Effective electron mass, band gap and volume per atom of crystals that contain oxygen

This table lists the effective electron mass, band gap and volume per atom of 11 crystals that contain oxygen. We calculate all values with PBEsol in VASP. As a rule, PBEsol underestimates band gaps compared with measurements.

```
crystal,electron mass (mₑ),band gap (eV),volume per atom (Å³)
Sr2HfPbO6 (C2/m),0.4,2.3,14.0
ZrHf3O8 (Immm),0.8,3.7,12.4
ZrSiGe2O8 (P3m1),0.5,3.2,22.1
NaLi2O3 (Amm2),0.8,1.9,10.1
Ca4AsPO (P4/mmm),0.3,1.1,21.7
Ga2InBiO6 (R3),0.4,1.6,11.6
CdCO3 (Pnma),0.6,2.1,10.8
Ba2Ag2O3 (C2/m),0.7,1.8,22.0
KYSO (P2/m),0.5,2.1,21.5
V2CrInO8 (C2/m),1.2,1.0,12.4
AgSbO2 (C2/m),0.7,1.6,16.7
```

ZrHf3O8 has the largest band gap in the table, at 3.7 eV, and V2CrInO8 has the smallest, at 1.0 eV. Knowing the band gap of a crystal here tells little about its volume per atom.